**Crystals that contain manganese: band gap and net spin moment per atom**

The table lists band gap and net spin moment per atom for 8 crystals that contain manganese. All values were calculated at the HSE03 level with VASP 6.6.1. The geometries come from an earlier relaxation with PBEsol.

```
crystal,band gap (eV),net moment per atom (μB)
MnCdAu2Cl6 (R3),2.70,0.500
SrMnO3 (P6_3/mmc),2.26,0.600
VMnCuO4 (Cmcm),1.66,0.714
Cs2MnCl6 (Fm-3m),1.95,0.333
MnIn2SnTe4 (I-42m),0.00,0.000
Li2MnF6 (P-31m),4.53,0.333
SrMnO3 (C222_1),2.57,0.600
MnS (Cmc2_1),3.26,0.000
```

We see no clear pattern between net spin moment per atom and band gap in this set. Among the entries, 3 contain oxygen. Their net spin moment per atom averages 0.638 μB, while the other crystals average 0.233 μB.